The band gap and effective electron mass of 9 crystals that contain magnesium were determined by BLYP calculations in SIESTA and are presented below. All calculations were performed on structures previously relaxed at the PBEsol level. Unlike the other columns, the mean atomic mass is determined by the formula alone and not by the calculations.

```
crystal      structure  band gap (eV)  mean atomic mass (u)  electron mass (mₑ)
MgSiO3             R-3            6.3                    20               0.397
MgPb6Se7          R-3m            0.4                   130               0.223
Mg2GeO4          P-3m1            3.6                    26               0.382
Mg2SnO4          P-3m1            2.2                    33               0.331
MgZnAlGa3O8        R3m            3.3                    32               0.288
MgGeO3             R-3            3.9                    29               0.335
Mg2SiO4          P-3m1            4.9                    20               0.409
MgScGaO4           R3m            3.4                    29               0.438
Mg2AlGa3O8        R-3m            3.6                    29               0.314
```

The data indicate an inverse tendency: where the effective electron mass is larger, the mean atomic mass is mostly lower. A counterexample is given by MgScGaO4 and MgSiO3. With an effective electron mass of 0.438 mₑ, MgScGaO4 exceeds MgSiO3 (0.397 mₑ) in this respect, but its mean atomic mass, 29 u, is higher than the 20 u found for MgSiO3. Of all entries, MgScGaO4 shows the largest effective electron mass, 0.438 mₑ, whereas the effective electron mass of MgPb6Se7, 0.223 mₑ, is the smallest. Descending one group of the periodic table, as in Mg2SiO4 0.409 mₑ, Mg2GeO4 0.382 mₑ, Mg2SnO4 0.331 mₑ, the effective electron mass falls monotonically.

With BLYP, calculated band gaps typically fall below those obtained experimentally.